Listed: 8 crystals that contain lanthanum, with their density of states near the Fermi level and maximum atomic spin moment from r2SCAN calculations in the unnamed plane-wave code. Structures: relaxed with PBE before these calculations. No calculation is needed for the mean atomic mass, which follows from the formula.

| crystal | structure | DOS within 0.2 eV of the Fermi level (states/eV per atom) | mean atomic mass (u) | max. spin moment of an atom (μB) |
|---|---|---|---|---|
| KLaCr2O6 | P4/mmm | 0.39 | 38 | 1.685 |
| LaPrV2O6 | P4/mmm | 0.82 | 48 | 2.260 |
| La2TiCoO6 | Fm-3m | 0.47 | 48 | 2.570 |
| BaLaCo2O6 | P4/mmm | 0.50 | 49 | 2.000 |
| La2AlRuO6 | I4/m | 0.37 | 50 | 0.584 |
| La2CoSnO6 | Fm-3m | 0.60 | 55 | 2.540 |
| LaErO3 | P3m1 | 1.11 | 71 | 2.929 |
| LaMnBiAs | I4/mmm | 1.03 | 119 | 3.670 |

Of all entries, LaErO3 has the highest density of states near the Fermi level and La2AlRuO6 the lowest: 1.11 states/eV per atom and 0.37 states/eV per atom. In most cases, the crystal with the higher density of states near the Fermi level also has the larger maximum atomic spin moment. Counterexample: LaPrV2O6 and La2TiCoO6. Density of states near the Fermi level: 0.82 states/eV per atom and 0.47 states/eV per atom. Maximum atomic spin moment: 2.260 μB and 2.570 μB. So LaPrV2O6 has the higher density of states near the Fermi level and yet the smaller maximum atomic spin moment.